For 10 crystals that contain tungsten, the band gaps were calculated with PW91 using GPAW 26.7.0, and the results are collected in the following table. Structural relaxation was done separately, with rev-vdW-DF2, before the properties were calculated. The mean atomic mass is derived from the composition given by the formula, not from any calculation.

| crystal | mean atomic mass (u) | band gap (eV) |
|---|---|---|
| VWSeS3 (P3m1) | 68.32 | 0.00 |
| NbWSeS3 (P3m1) | 75.32 | 0.00 |
| WSeS (P-3m1) | 98.29 | 0.86 |
| WMo3Te6S2 (Pm) | 108.45 | 0.68 |
| WMoTe3S (P3m1) | 115.77 | 0.45 |
| W3MoTe3Se5 (P3m1) | 118.76 | 0.19 |
| ZrW3Te4Se4 (P3m1) | 122.42 | 0.00 |
| W3MoTe4Se4 (P3m1) | 122.81 | 0.27 |
| W2Sn2Te7Se (P3m1) | 131.44 | 0.00 |
| WMoTe4 (P-6m2) | 131.70 | 0.74 |

Grouping the table shows a difference in band gap: a mean of 0.19 eV for the 7 crystals that contain selenium, and 0.62 eV for the rest. For the crystals listed, the band gap and the mean atomic mass appear to vary independently of each other.